Values of surface energy, density of states near the Fermi level and work function for 11 films with (001) faces that contain silicon are given below. They were calculated with SIESTA at the PBE level.

```
crystal        crystal structure    film  surface energy (J/m²)  DOS within 0.2 eV of the Fermi level (states/eV per atom)  work function (eV)
TiNiSi(001)                 Pnma   3.5 Å                   2.46                                                      1.159                 3.6
CaSi(001)                   Cmcm   5.8 Å                   0.95                                                      1.091                 3.1
SrSi(001)                   Cmcm   6.1 Å                   0.79                                                      1.067                 2.4
NbV2Si6(001)                C222   6.5 Å                   2.26                                                      0.941                 4.0
Ta2NbSi6(001)               C222  19.8 Å                   2.47                                                      0.583                 4.1
CoNi2Si6(001)               Immm   5.7 Å                   1.53                                                      0.515                 4.9
W2MoSi6(001)                Immm   9.7 Å                   2.79                                                      0.510                 4.7
Ni3Si2Ge(001)               Pmmn   4.8 Å                   1.52                                                      0.485                 4.0
TiSi2(001)                  Cmcm   7.1 Å                   1.67                                                      0.462                 4.2
CoPdSi2(001)                P2_1  14.0 Å                   1.31                                                      0.432                 4.7
NiSi(001)                  P2_13   8.9 Å                   1.02                                                      0.355                 4.6
```

Of all crystals listed, CoNi2Si6(001) has the largest work function (4.9 eV) and SrSi(001) the smallest (2.4 eV). Where the work function is larger, the density of states near the Fermi level is mostly lower. CoNi2Si6(001) and TiSi2(001) go against this tendency. CoNi2Si6(001) has the larger work function of the two (4.9 eV against 4.2 eV). Yet its density of states near the Fermi level is higher: 0.515 states/eV per atom against 0.462 states/eV per atom.